### Computed maximum atomic spin moments for crystals that contain oxygen

What follows are the calculated maximum atomic spin moments of 13 crystals that contain oxygen. The method was LDA+U, and the program was GPAW. Before these calculations, the structures had already been relaxed with rev-vdW-DF2. No calculation was needed for the mean atomic mass. The chemical formula fixes it.

```
crystal           max. spin moment of an atom (μB)  mean atomic mass (u)
MnH2O2 (C2/m)                                  4.5                    18
FeClO (Pmmn)                                   4.1                    36
LaCoSO2 (Pmm2)                                 1.9                    52
CoRuSb2O6 (P4mm)                               2.7                    50
CuSn7O8 (Cm)                                   0.4                    64
CuGe2SnO5 (P3m1)                               0.1                    45
MnSeO4 (Pnma)                                  4.5                    33
MnGeO2 (P4mm)                                  4.1                    40
FePO3 (C2/m)                                   3.6                    27
CdCu2SnO4 (P4mm)                               0.0                    53
MnOF (Pnma)                                    3.8                    30
MnSeO4 (Cmcm)                                  4.5                    33
V2WMoO8 (P-6m2)                                1.1                    42
```

The mean atomic mass barely separates LaCoSO2 (52 u) from CdCu2SnO4 (53 u). The maximum atomic spin moment does, at 1.9 μB and 0.0 μB. The mean atomic mass and the maximum atomic spin moment mostly pull in opposite directions. A higher mean atomic mass usually comes with a smaller maximum atomic spin moment. FeClO and FePO3 break the pattern. The mean atomic mass of FeClO, 36 u, is higher than the 27 u of FePO3. Even so, its maximum atomic spin moment is larger: 4.1 μB against 3.6 μB. Split the table in two. The 3 crystals that contain copper average 0.2 μB in maximum atomic spin moment, and the remaining ones average 3.5 μB.